Calculated effective hole mass and band gap across crystals that contain tellurium

GPAW 26.7.0 with local orbitals was used to compute the effective hole mass and band gap of 6 crystals that contain tellurium with LDA. The table collects the results. Before these calculations, the structures had been relaxed with PBEsol. The mean atomic mass is not a calculated result. It follows directly from each formula.

| crystal | hole mass (mₑ) | mean atomic mass (u) | band gap (eV) |
|---|---|---|---|
| Li2AlGaTe4 (I-4) | 0.37 | 77.6 | 1.73 |
| MgAg2SiTe4 (I-4) | 0.21 | 97.3 | 0.69 |
| Ge2SnTe2Se (P3m1) | 0.09 | 99.7 | 0.35 |
| MgGaInTe4 (I-4) | 0.22 | 102.7 | 1.08 |
| CaGaInTe4 (I-4) | 0.48 | 105.0 | 0.64 |
| Ge2PbTe2Se (P3m1) | 0.10 | 114.4 | 0.51 |

CaGaInTe4 has the largest effective hole mass in the table, at 0.48 mₑ. Ge2SnTe2Se has the smallest, at 0.09 mₑ. As a rule, the effective hole mass goes up with the band gap. It is a tendency, not a law. MgGaInTe4 and CaGaInTe4 go against the trend. The band gap is 1.08 eV for MgGaInTe4 and 0.64 eV for CaGaInTe4. But the effective hole mass is 0.22 mₑ for MgGaInTe4 and 0.48 mₑ for CaGaInTe4, so it is smaller for MgGaInTe4. Split the table in two. The 3 crystals that contain gallium average 0.36 mₑ in effective hole mass, the rest 0.13 mₑ.